**The distance to the site's neighbours and change in volume per atom of point defects in crystals that contain ruthenium**

The table below gives the distance to the site's neighbours and change in volume per atom of 10 point defects in crystals that contain ruthenium. All values come from HSE06 calculations carried out in the unnamed code.

<table>
<tr><th>crystal</th><th>crystal structure</th><th>defect</th><th>mean distance to neighbours (Å)</th><th>change in volume (%)</th></tr>
<tr><td>NbAlRu2</td><td>Heusler</td><td>Co-doped, cell of 32 atoms</td><td>2.63</td><td>−0.8</td></tr>
<tr><td>TiRu</td><td>CsCl type</td><td>Mn-doped, cell of 32 atoms</td><td>2.61</td><td>−0.5</td></tr>
<tr><td>Ru</td><td>hcp</td><td>Al-doped, cell of 36 atoms</td><td>2.69</td><td>0.2</td></tr>
<tr><td>CaRuO3</td><td>P6_322</td><td>Na-doped, cell of 30 atoms</td><td>2.44</td><td>0.6</td></tr>
<tr><td>SrRuP2O8</td><td>C2/m</td><td>Si-doped, cell of 36 atoms</td><td>1.62</td><td>0.9</td></tr>
<tr><td>AlRu</td><td>CsCl type</td><td>6.25% As</td><td>2.74</td><td>1.0</td></tr>
<tr><td>Al2Ru</td><td>Fddd</td><td>In-doped, cell of 48 atoms</td><td>2.71</td><td>1.1</td></tr>
<tr><td>Ba2LaRuO6</td><td>P-1</td><td>S-doped, cell of 40 atoms</td><td>2.30</td><td>2.3</td></tr>
<tr><td>BaRu2O6</td><td>P-31m</td><td>16.7% Cl</td><td>2.56</td><td>9.9</td></tr>
<tr><td>Sr2RuO4</td><td>I4/mmm</td><td>25% Cl</td><td>2.67</td><td>34.7</td></tr>
</table>

The distance to the site's neighbours spans a range from 1.62 Å for Si-doped SrRuP2O8 to 2.74 Å for AlRu with 6.25% As. In this table the distance to the site's neighbours and the change in volume per atom show no clear relation. The distance to the site's neighbours hardly separates Co-doped NbAlRu2 from Sr2RuO4 with 25% Cl (2.63 Å against 2.67 Å), but the change in volume per atom does: −0.8 % for Co-doped NbAlRu2, 34.7 % for Sr2RuO4 with 25% Cl.